# Calculated volume per atom and formation energy for crystals of space group C2/m that contain germanium

In this section we compare 10 crystals of space group C2/m that contain germanium. With PBE in VASP, we calculate their volume per atom and formation energy, which the table lists. The column for mean atomic mass needs no calculation, since the formula alone determines it.

```
crystal      mean atomic mass (u)  volume per atom (Å³)  formation energy (eV/atom)
Ge4Sn3Te7                     110                 29.56                      -0.156
Li2GePbS4                      53                 20.88                      -0.637
Si4Ge3                         47                 19.86                       0.386
Tm4InNi2Ge4                   109                 19.36                      -0.765
Er2CoGe2                      108                 19.34                      -0.755
Zr3NiGe3                       79                 17.63                      -0.804
Cr3AuGe6                       79                 17.46                       0.157
In4GeO8                        51                 14.07                      -1.489
Ga4GeO8                        37                 11.36                      -1.796
Al4GeO8                        24                 10.21                      -2.705
```

Of all the crystals here, Ge4Sn3Te7 shows the largest volume per atom, at 29.56 Å³, while Al4GeO8 shows the smallest volume per atom, at 10.21 Å³. As a rule, the table shows a larger volume per atom for crystals whose formation energy is higher. The trend breaks for Cr3AuGe6 and Tm4InNi2Ge4. Although the formation energy of Cr3AuGe6 is higher (0.157 eV/atom, compared with -0.765 eV/atom for Tm4InNi2Ge4), the volume per atom of Cr3AuGe6 is smaller (17.46 Å³, compared with 19.36 Å³). The volume per atom climbs steadily through the series Al4GeO8 10.21 Å³, Ga4GeO8 11.36 Å³, In4GeO8 14.07 Å³, in which one element moves down its group. If we split the table, the 3 crystals that contain oxygen reach a mean volume per atom of 11.88 Å³, and the rest reach 20.58 Å³.